### Crystals with the half-Heusler structure that contain antimony, calculated linear thermal expansion coefficient at 300 K, minimum direct gap, Young's modulus and lattice parameter a

The table lists linear thermal expansion coefficient at 300 K, minimum direct gap, Young's modulus and lattice parameter a for 6 crystals with the half-Heusler structure that contain antimony, calculated with PBEsol in Quantum ESPRESSO.

```
crystal,linear thermal expansion at 300 K (×10⁻⁶/K),minimum direct gap (eV),Young's modulus (GPa),a (Å)
NbRuSb,6,1.407,188,6.12
TiIrSb,6,1.730,178,6.11
ScPtSb,9,0.890,153,6.31
YPtSb,9,0.341,138,6.52
YNiSb,11,1.271,156,6.27
LiZnSb,16,0.802,74,6.28
```

Where the Young's modulus is higher, the linear thermal expansion coefficient at 300 K is mostly smaller. Compared with YPtSb, YNiSb has the higher Young's modulus (156 GPa against 138 GPa), yet its linear thermal expansion coefficient at 300 K of 11 ×10⁻⁶/K is larger than the 9 ×10⁻⁶/K of YPtSb.